# Calculated band gaps for crystals that contain silicon

Calculations with RPBE, run in VASP, gave the band gaps of 10 crystals that contain silicon, which are listed in the table. Structural relaxation had been carried out earlier with PBEsol, and the relaxed structures were used as given. The mean atomic mass was taken from the chemical formula and was not calculated.

```
crystal       structure  mean atomic mass (u)  band gap (eV)
WSiO4            I4_1md                    46           0.31
Si3N4            P6_3/m                    20           4.39
Ca4SiGe          P4/mmm                    44           0.51
Co8Si3Ge             Pm                    52           0.00
SiC              P6_3mc                    20           2.24
WSiO5                Pm                    42           2.73
Hf2TiNbSi4         Pmmm                    76           0.00
Ni4Ru4Si5Ge3         Pm                    62           0.00
SiGeSn2             R3m                    85           0.00
SiGe3Pb2             Cm                   110           0.00
```

On the whole, the mean atomic mass was lower where the band gap was larger, although the tendency was not strict. WSiO5 did not follow this tendency. Its band gap was larger than that of SiC (2.73 eV against 2.24 eV), yet its mean atomic mass was higher, at 42 u against 20 u.